# Surface energy, minimum direct gap and mean nearest-neighbour distance of films that contain gallium

Listed below are the surface energy, minimum direct gap and mean nearest-neighbour distance of 16 films that contain gallium. All values were obtained from r2SCAN calculations in the unnamed code.

| crystal | crystal structure | film | surface energy (J/m²) | minimum direct gap (eV) | mean nearest-neighbour distance (Å) |
|---|---|---|---|---|---|
| Sr2TaGaO6(100) | I4/m | 5.5 Å | 1.1 | 4.1 | 1.98 |
| GaBiTeO6(11-20) | P312 | 5.2 Å | 1.1 | 2.7 | 1.89 |
| GaAlN2(11-20) | R3m | 9.4 Å | 2.3 | 2.6 | 1.86 |
| GaAlP2(11-20) | P3m1 | 7.7 Å | 0.9 | 2.2 | 2.32 |
| GaInAsP(010) | Cm | 4.1 Å | 0.5 | 2.2 | 2.37 |
| MgGaInO4(11-20) | R3m | 5.0 Å | 1.4 | 2.1 | 1.94 |
| Ga2O3(001) | C2/m | 5.6 Å | 0.9 | 2.1 | 1.83 |
| GaInSbAs(11-20) | R3m | 4.4 Å | 0.3 | 1.8 | 2.52 |
| Ga3InSb2As2(11-20) | P3m1 | 4.3 Å | 0.4 | 1.7 | 2.48 |
| GaIn4Sb3As2(010) | Cm | 4.4 Å | 0.4 | 1.7 | 2.61 |
| GaInSb2(100) | Pmn2_1 | 4.5 Å | 0.4 | 1.5 | 2.66 |
| YGaIn2N4(010) | Cm | 7.1 Å | 1.3 | 1.2 | 2.01 |
| Al2GaIn3N6(010) | Cm | 10.0 Å | 1.6 | 1.2 | 1.92 |
| GaIn2As3(11-20) | P3m1 | 10.7 Å | 0.6 | 1.1 | 2.53 |
| Al2Ga3InSb6(10-10) | P31m | 19.7 Å | 0.5 | 0.9 | 2.66 |
| AlGa4P5(11-20) | R3m | 5.8 Å | 1.0 | 0.8 | 2.33 |

Among the listed crystals, the surface energy is highest for GaAlN2(11-20) (2.3 J/m²) and lowest for GaInSbAs(11-20) (0.3 J/m²). For most pairs of crystals in the table, the one with the higher surface energy has the smaller mean nearest-neighbour distance. One deviation concerns YGaIn2N4(010) and Ga2O3(001): with 1.3 J/m² against 0.9 J/m², YGaIn2N4(010) has the higher surface energy, yet its mean nearest-neighbour distance, 2.01 Å, is larger than the 1.83 Å of Ga2O3(001). The mean surface energy is 1.7 J/m² over the 3 entries that contain nitrogen and 0.7 J/m² over all other entries.